# Crystals of space group I-42d: calculated electronic permittivity, lattice parameter a and c-axis lattice thermal conductivity at 300 K

Calculations with PBEsol, carried out in VASP, provide the electronic permittivity, lattice parameter a and c-axis lattice thermal conductivity at 300 K of the 7 crystals of space group I-42d listed below.

```
crystal  electronic relative permittivity  a (Å)  c-axis lattice thermal conductivity at 300 K (W/(m K))
ZnGeN2                               6.13   4.54                                                    68.7
Be2SeS                               5.80   4.99                                                    61.0
CuPN2                                6.81   4.42                                                    17.4
Mg2SeS                               4.44   5.80                                                    10.5
MgCdS2                               5.01   5.73                                                     8.9
MgCdSe2                              5.89   6.00                                                     5.3
MgCdTe2                              6.88   6.46                                                     4.8
```

In general, crystals with a larger lattice parameter a have a lower c-axis lattice thermal conductivity at 300 K, although the relation is not strict. The tendency is not followed by ZnGeN2 and CuPN2. Here ZnGeN2 has the larger lattice parameter a, 4.54 Å compared with 4.42 Å, while its c-axis lattice thermal conductivity at 300 K of 68.7 W/(m K) is higher than the value of 17.4 W/(m K) for CuPN2.